Crystals of space group R3m that contain oxygen: density of states near the Fermi level and Fermi velocity

The calculations used PBEsol as implemented in VASP. They were carried out for 11 crystals of space group R3m that contain oxygen. The table gives the resulting density of states near the Fermi level and Fermi velocity.

\begin{tabular}{lrr}
\hline
crystal & DOS within 0.2 eV of the Fermi level (states/eV per atom) & mean Fermi velocity (×10⁵ m/s) \\
\hline
GaAgSeO & 0.241 & 4.4 \\
TiWCO & 0.245 & 6.1 \\
ZrHfCO & 0.277 & 6.9 \\
ZnPtSeO & 0.401 & 5.7 \\
HfCrNO & 0.417 & 2.5 \\
HfFeNO & 0.509 & 1.9 \\
CuPtSeO & 0.637 & 3.8 \\
MgCuO2 & 0.747 & 1.9 \\
MnFeSO & 0.871 & 2.7 \\
CaGeCO & 1.097 & 1.7 \\
BaGeCO & 1.231 & 1.5 \\
\hline
\end{tabular}

No crystal in the table exceeds the density of states near the Fermi level of BaGeCO, which is 1.231 states/eV per atom. None falls below that of GaAgSeO, which is 0.241 states/eV per atom. Crystals with a higher density of states near the Fermi level mostly have a lower Fermi velocity. Compare MnFeSO with HfFeNO. MnFeSO has the higher density of states near the Fermi level of the two, 0.871 states/eV per atom against 0.509 states/eV per atom. Its Fermi velocity is still higher, 2.7 ×10⁵ m/s against 1.9 ×10⁵ m/s. This pair is an exception. The tendency also fails for ZrHfCO relative to GaAgSeO. Here ZrHfCO is the crystal with the higher density of states near the Fermi level, 0.277 states/eV per atom as opposed to 0.241 states/eV per atom. Its Fermi velocity, however, is higher than that of GaAgSeO, with 6.9 ×10⁵ m/s as opposed to 4.4 ×10⁵ m/s.